Results for crystals that contain strontium: net spin moment per atom and density of states near the Fermi level

For 6 crystals that contain strontium, the following table gives the net spin moment per atom and density of states near the Fermi level as calculated with r2SCAN+rVV10 in the unnamed plane-wave code. We use crystal structures that were relaxed beforehand with r2SCAN.

| crystal | structure | net moment per atom (μB) | DOS within 0.2 eV of the Fermi level (states/eV per atom) |
|---|---|---|---|
| SrRuO3 | Imma | 0.4 | 0.240 |
| SrRuO3 | I4/mcm | 0.4 | 0.242 |
| SrMn2BiO6 | I4mm | 0.7 | 0.110 |
| SrRuO3 | cubic perovskite | 0.4 | 0.235 |
| Sr2VO4 | I4/mmm | 0.1 | 0.280 |
| Sr2MnO3 | Immm | 0.6 | 0.106 |

The net spin moment per atom ranges from 0.1 μB for Sr2VO4 to 0.7 μB for SrMn2BiO6. In most cases, a crystal with a larger net spin moment per atom has a lower density of states near the Fermi level. SrMn2BiO6 and Sr2MnO3 go against this tendency: SrMn2BiO6 has the larger net spin moment per atom (0.7 μB against 0.6 μB), yet its density of states near the Fermi level is higher (0.110 states/eV per atom against 0.106 states/eV per atom).